# Volume per atom and density across a set of crystals of two elements

For 16 crystals of two elements, the table gives volume per atom and density as calculated with PBEsol in the unnamed plane-wave code. The column of mean atomic mass follows from the formula alone.

```
crystal             mean atomic mass (u)  volume per atom (Å³)  density (g/cm³)
LuN (rock salt)                     94.5                  13.0             12.1
Eu2O3 (P-3m1)                       70.4                  14.1              8.3
W5Si3 (I4/mcm)                     125.4                  14.2             14.7
W4Si7 (Cmc2_1)                      84.7                  14.3              9.9
AlPt (CsCl type)                   111.0                  14.3             12.9
TiSi3 (Fm-3m)                       33.0                  14.6              3.7
MoS (rock salt)                     64.0                  14.7              7.2
Al12W (Im-3)                        39.0                  16.5              3.9
HgO (P3_121)                       108.3                  16.5             10.9
Nb3Al (Pm-3n)                       76.4                  17.0              7.5
GaAs (rock salt)                    72.3                  18.6              6.4
Si2Ge (P-3m1)                       42.9                  20.8              3.4
TiGe (zinc blende)                  60.2                  23.9              4.2
ScAs (zinc blende)                  59.9                  27.5              3.6
InAs (wurtzite)                     94.9                  28.2              5.6
CdI2 (P-3m1)                       122.1                  35.1              5.8
```

On the whole, the crystals with a higher mean atomic mass are also those with a higher density, with some exceptions. Compare InAs with Eu2O3: InAs has the higher mean atomic mass, 94.9 u against 70.4 u, and still its density (5.6 g/cm³) is lower than that of Eu2O3 (8.3 g/cm³).

The volume per atom explains it. For InAs it is 28.2 Å³, for Eu2O3 only 14.1 Å³. With density given by mean atomic mass over volume per atom, the extra room in InAs makes it the less dense crystal even though its atoms are heavier. With 14.7 g/cm³, W5Si3 has the highest density in the table, while Si2Ge has the lowest, 3.4 g/cm³.